# Calculated change in volume per atom, distance to the site's neighbours and gap between filled and empty levels for ruthenium-doped crystals

I ran PBE calculations in VASP for 8 ruthenium-doped crystals, and the table collects the resulting change in volume per atom, distance to the site's neighbours and gap between filled and empty levels.

| crystal | crystal structure | defect | change in volume (%) | mean distance to neighbours (Å) | gap between filled and empty levels (eV) |
|---|---|---|---|---|---|
| KNbO3 | R3m | Ru-doped, cell of 35 atoms | -1.827 | 1.91 | 0.819 |
| NaLiNb2O6 | R3 | Ru-doped, cell of 40 atoms | -1.222 | 1.90 | 0.809 |
| K2TaNbO6 | Fm-3m | Ru-doped, cell of 40 atoms | -0.897 | 1.99 | 0.308 |
| TaAlPb2O6 | P4/mmm | Ru-doped, cell of 40 atoms | -0.930 | 1.97 | 0.108 |
| AlIn4P5 | R3m | Ru-doped, cell of 30 atoms | -2.083 | 2.28 | 0.000 |
| GaInP2 | P3m1 | Ru-doped, cell of 36 atoms | -0.410 | 2.29 | 0.000 |
| In3AsP2 | P3m1 | Ru-doped, cell of 24 atoms | -2.882 | 2.31 | 0.000 |
| K2BiSbO6 | R3 | Ru-doped, cell of 40 atoms | -0.292 | 1.95 | 0.000 |

On the whole, the distance to the site's neighbours goes down as the gap between filled and empty levels goes up: where the gap between filled and empty levels is larger, the distance to the site's neighbours is usually smaller. Ru-doped K2TaNbO6 goes against this. Its gap between filled and empty levels is larger than that of Ru-doped K2BiSbO6 (0.308 eV against 0.000 eV), yet its distance to the site's neighbours is larger (1.99 Å against 1.95 Å). Averaged over the 3 entries that contain niobium, the gap between filled and empty levels is 0.645 eV, compared with 0.022 eV for the remaining ones.